### Crystals of space group R3m that contain arsenic: minimum direct gap, mean nearest-neighbour distance and c-axis lattice thermal conductivity at 300 K

The table holds calculated minimum direct gap, mean nearest-neighbour distance and c-axis lattice thermal conductivity at 300 K. It covers 7 crystals of space group R3m that contain arsenic. The calculations used r2SCAN in the unnamed code.

| crystal | minimum direct gap (eV) | mean nearest-neighbour distance (Å) | c-axis lattice thermal conductivity at 300 K (W/(m K)) |
|---|---|---|---|
| Al7As6P | 2.55 | 2.4379 | 48.58 |
| GaAl3As4 | 1.70 | 2.4566 | 33.20 |
| Ga5As3P2 | 1.35 | 2.4000 | 26.96 |
| AlGa4As5 | 1.13 | 2.4536 | 25.00 |
| Al2GaIn2As5 | 0.63 | 2.4887 | 11.49 |
| AlGa3InAs5 | 0.53 | 2.4683 | 13.00 |
| Ga3B2As5 | 0.31 | 2.2366 | 18.76 |

The minimum direct gap and the c-axis lattice thermal conductivity at 300 K tend to rise together. A larger minimum direct gap usually comes with a higher c-axis lattice thermal conductivity at 300 K. An exception: Al2GaIn2As5 has a larger minimum direct gap than Ga3B2As5 (0.63 eV against 0.31 eV). Its c-axis lattice thermal conductivity at 300 K is lower all the same (11.49 W/(m K) against 18.76 W/(m K)). The minimum direct gap ranges from 0.31 eV for Ga3B2As5 to 2.55 eV for Al7As6P.